**Table of density, minimum optical phonon frequency and maximum zone-centre phonon frequency without LO shift for crystals that contain caesium**

We calculate the density, minimum optical phonon frequency and maximum zone-centre phonon frequency without LO shift of 17 crystals that contain caesium with PET-OMat-S, using UPET, and collect the results in the table below.

```
crystal             density (g/cm³)  min. optical phonon at Γ (cm⁻¹)  max. phonon at Γ, no LO shift (cm⁻¹)
CsRbFe4As4 (Cmmm)               5.7                             64.6                                 294.9
CsLiSnN2 (P-4m2)                4.8                             50.3                                 509.9
CsLaSi4 (Pmmm)                  3.7                             45.7                                 457.9
CsTi2P2 (I4/mmm)                3.6                             39.5                                 382.4
Cs3KAg2Sb2 (Pm)                 4.4                             33.8                                 176.3
Cs2PdAs2 (Cmcm)                 4.8                             31.9                                 280.5
CsFeTe2 (C2/c)                  4.7                             31.5                                 239.0
Cs2ZrPCl (P-6m2)                3.5                             27.9                                 297.1
CsRbSnCl6 (F-43m)               3.1                             23.8                                 282.1
CsRbAl2Cl6 (F-43m)              2.7                             21.1                                 297.6
CsSnBr3 (Pnma)                  4.1                            -25.3                                 162.8
Cs2SnPbI6 (P4/m)                4.5                            -48.4                                 106.9
CsB2C6 (Amm2)                   2.6                            -48.6                                1336.8
CsLiCoF4 (P4/mmm)               3.8                            -64.3                                 472.7
CsYCr2O6 (P4/mmm)               5.8                           -130.6                                 556.2
Cs2Ge2I3Br3 (Pmmm)              4.3                           -131.8                                 126.2
CsMo2O6 (Fd-3m)                 5.0                           -962.0                                 502.4
```

The minimum optical phonon frequency ranges from -962.0 cm⁻¹ for CsMo2O6 to 64.6 cm⁻¹ for CsRbFe4As4. In this table, maximum zone-centre phonon frequency without LO shift and minimum optical phonon frequency show no clear relation. A nearly equal maximum zone-centre phonon frequency without LO shift (509.9 cm⁻¹ for CsLiSnN2, 502.4 cm⁻¹ for CsMo2O6) does not bring a similar minimum optical phonon frequency here, since the values are 50.3 cm⁻¹ and -962.0 cm⁻¹.

Imaginary phonon frequencies appear as negative values below. A structure with such a value is not stable in the form we computed.